**On the change in volume per atom and distance to the site's neighbours of point defects in crystals that contain gallium**

Set out below are the change in volume per atom and distance to the site's neighbours of 9 point defects in crystals that contain gallium. Every value was calculated with MACE, using MACE-MPA-0.

| crystal | crystal structure | defect | change in volume (%) | mean distance to neighbours (Å) |
|---|---|---|---|---|
| AlGaB3N5 | R3m | Zn-doped, cell of 40 atoms | 0.10 | 1.915 |
| ScAl2GaO6 | Imm2 | N-doped, cell of 40 atoms | 0.84 | 1.977 |
| Ti2GaCuO6 | R3 | Pd-doped, cell of 40 atoms | 1.39 | 2.269 |
| AlGaPN | Pmm2 | 12.5% O | -1.96 | 2.275 |
| Al3GaO6 | R3 | Ce-doped, cell of 40 atoms | 4.24 | 2.276 |
| GaInAs2 | R3m | 25% Zn, −1% biaxial strain in the (0001) plane | -1.47 | 2.470 |
| Ga6InSb7 | Imm2 | 14.3% Se | -0.97 | 2.632 |
| GaInSb2 | R3m | Cd-doped, cell of 32 atoms | -0.13 | 2.808 |
| Ga2InBi3 | P3m1 | 25% Sn | 4.87 | 3.007 |

One looks in vain here for a systematic link between the change in volume per atom and the distance to the site's neighbours. The change in volume per atom ranges from -1.96 % for AlGaPN with 12.5% O to 4.87 % for Ga2InBi3 with 25% Sn. A mean change in volume per atom of 2.16 % is found for the 3 crystals that contain oxygen, and one of 0.07 % for the remaining crystals.